**Computed band gap and bulk modulus of crystals of two elements**

Calculated band gap and bulk modulus for 8 crystals of two elements are given in the table. The calculations used PBE0+D3(BJ) as implemented in the unnamed plane-wave code.

```json
[
  {"crystal": "HgF2 (fluorite)", "band gap (eV)": 3.6, "bulk modulus (GPa)": 106},
  {"crystal": "SrF2 (fluorite)", "band gap (eV)": 9.9, "bulk modulus (GPa)": 74},
  {"crystal": "AlSb (zinc blende)", "band gap (eV)": 2.3, "bulk modulus (GPa)": 62},
  {"crystal": "Na2O (antifluorite)", "band gap (eV)": 4.5, "bulk modulus (GPa)": 59},
  {"crystal": "Li2Te (antifluorite)", "band gap (eV)": 3.7, "bulk modulus (GPa)": 32},
  {"crystal": "Na2Te (antifluorite)", "band gap (eV)": 3.7, "bulk modulus (GPa)": 24},
  {"crystal": "K2S (antifluorite)", "band gap (eV)": 4.2, "bulk modulus (GPa)": 22},
  {"crystal": "Rb2S (antifluorite)", "band gap (eV)": 3.7, "bulk modulus (GPa)": 19}
]
```

The bulk modulus ranges from 19 GPa for Rb2S to 106 GPa for HgF2. The band gap and the bulk modulus vary largely independently of each other in these data.